Calculations with rigid-ion Morse in LAMMPS give the surface energy and mean nearest-neighbour distance of 8 films with (0001) faces, collected in the table.

```json
[
  {"crystal": "TiZnO3(0001)", "crystal structure": "R-3", "film": "18.8 Å", "surface energy (J/m²)": 0.98, "mean nearest-neighbour distance (Å)": 1.9238},
  {"crystal": "Al2O3(0001)", "crystal structure": "R-3c", "film": "6.6 Å", "surface energy (J/m²)": 2.66, "mean nearest-neighbour distance (Å)": 1.7419},
  {"crystal": "TiNiO3(0001)", "crystal structure": "R-3", "film": "4.5 Å", "surface energy (J/m²)": 2.41, "mean nearest-neighbour distance (Å)": 1.7794},
  {"crystal": "CaSnO3(0001)", "crystal structure": "R-3", "film": "5.1 Å", "surface energy (J/m²)": 0.96, "mean nearest-neighbour distance (Å)": 2.0847},
  {"crystal": "Gd2O3(0001)", "crystal structure": "P-3m1", "film": "11.9 Å", "surface energy (J/m²)": 0.55, "mean nearest-neighbour distance (Å)": 2.3145},
  {"crystal": "MgSnO3(0001)", "crystal structure": "R-3", "film": "4.7 Å", "surface energy (J/m²)": 0.92, "mean nearest-neighbour distance (Å)": 1.9732},
  {"crystal": "MgTiO3(0001)", "crystal structure": "R-3", "film": "9.4 Å", "surface energy (J/m²)": 2.23, "mean nearest-neighbour distance (Å)": 1.8451},
  {"crystal": "SiO2(0001)", "crystal structure": "P3_221", "film": "5.5 Å", "surface energy (J/m²)": 2.65, "mean nearest-neighbour distance (Å)": 1.5122}
]
```

A larger mean nearest-neighbour distance mostly goes with a lower surface energy. The trend does not hold for Al2O3(0001) and SiO2(0001). Although the mean nearest-neighbour distance of Al2O3(0001) is larger (1.7419 Å versus 1.5122 Å), its surface energy, 2.66 J/m², is higher than that of SiO2(0001), 2.65 J/m². Among these crystals, the surface energy of Al2O3(0001) is highest, at 2.66 J/m². That of Gd2O3(0001) is lowest, at 0.55 J/m².